### Calculated density of states near the Fermi level and net spin moment per atom of crystals that contain carbon

For 8 crystals that contain carbon, we calculated the density of states near the Fermi level and net spin moment per atom with revPBE, using SIESTA, and collect the results in the following table. We did not relax the structures again. They had already been relaxed with PBEsol. The mean atomic mass is given for reference. It depends only on the formula and was not computed.

| crystal | structure | DOS within 0.2 eV of the Fermi level (states/eV per atom) | net moment per atom (μB) | mean atomic mass (u) |
|---|---|---|---|---|
| FeSbTeC | Pmn2_1 | 0.7 | 0.00 | 79.3 |
| FeIrTeC | Pmn2_1 | 0.6 | 0.00 | 96.9 |
| FeRuTeC | Pmn2_1 | 0.7 | 0.00 | 74.1 |
| TaV2CrC4 | C2/m | 0.4 | 0.16 | 47.9 |
| TaVCN | P4/mmm | 0.7 | 0.18 | 64.5 |
| V3C2F | P-4m2 | 0.8 | 0.33 | 32.6 |
| Fe3C2F | P-4m2 | 0.6 | 0.52 | 35.1 |
| Cr3C2F | P-4m2 | 0.5 | 0.60 | 33.2 |

Looking down the table, one sees that the net spin moment per atom mostly runs opposite to the mean atomic mass: crystals with a higher mean atomic mass usually have a smaller net spin moment per atom. The trend does not hold for TaVCN and TaV2CrC4. Although TaVCN has the higher mean atomic mass of the two (64.5 u against 47.9 u), its net spin moment per atom is larger than that of TaV2CrC4 (0.18 μB against 0.16 μB). Averaged over the 3 crystals that contain fluorine, the net spin moment per atom is 0.48 μB. For the others, the mean is 0.07 μB.